### Computed band gaps for crystals with the half-Heusler structure

For 11 crystals with the half-Heusler structure, we calculated the band gaps with WC, using FLEUR, and the results are collected in the table below. The calculations start from structures that had already been relaxed with r2SCAN. The mean atomic mass listed here is fixed by the formula and is therefore not an outcome of the calculations.

\begin{tabular}{lrr}
\hline
crystal & mean atomic mass (u) & band gap (eV) \\
\hline
TiPtGe & 105.19 & 0.9 \\
YPdSn & 104.68 & 0.0 \\
NbCoSi & 59.97 & 0.8 \\
ScNiSb & 75.14 & 0.3 \\
NbFeSb & 90.17 & 0.5 \\
TiInAu & 119.89 & 0.4 \\
ZnAuAs & 112.42 & 0.0 \\
MgNiSb & 68.25 & 0.0 \\
LiZnAs & 49.08 & 0.6 \\
CoWSi & 90.29 & 0.0 \\
NaZnAs & 54.43 & 0.0 \\
\hline
\end{tabular}

Sorting the crystals by mean atomic mass brings no visible order to their band gap. The mean atomic mass of NbFeSb (90.17 u) is close to that of CoWSi (90.29 u), whereas their band gap is clearly different (0.5 eV and 0.0 eV).